### On the band gaps of crystals of space group P-3

The table below lists the band gaps of 6 crystals of space group P-3, as they were calculated with PBE in GPAW. The calculations started from structures that had already been relaxed with PBEsol. The mean atomic mass listed in the table followed from the formula alone, not from the calculations.

```json
[
  {"crystal": "K2ZrSb2S6", "mean atomic mass (u)": 55.0, "band gap (eV)": 1.58},
  {"crystal": "K2HfSb2S6", "mean atomic mass (u)": 63.0, "band gap (eV)": 1.83},
  {"crystal": "K2TeO3", "mean atomic mass (u)": 42.3, "band gap (eV)": 3.52},
  {"crystal": "Y6Fe3Cu", "mean atomic mass (u)": 76.5, "band gap (eV)": 0.00},
  {"crystal": "K2TiSb2S6", "mean atomic mass (u)": 51.1, "band gap (eV)": 0.82},
  {"crystal": "K2SnF6", "mean atomic mass (u)": 34.5, "band gap (eV)": 5.42}
]
```

As a tendency, the band gap decreased across the table as the mean atomic mass increased. An exception was found in K2HfSb2S6 and K2TiSb2S6. Although the mean atomic mass was higher for K2HfSb2S6 (63.0 u) than for K2TiSb2S6 (51.1 u), the band gap of K2HfSb2S6 was larger: 1.83 eV against 0.82 eV. The band gap increased step by step along the series K2TiSb2S6 0.82 eV, K2ZrSb2S6 1.58 eV, K2HfSb2S6 1.83 eV, in which one element moved down its group and nothing else changed. The band gap ranged from 0.00 eV for Y6Fe3Cu to 5.42 eV for K2SnF6.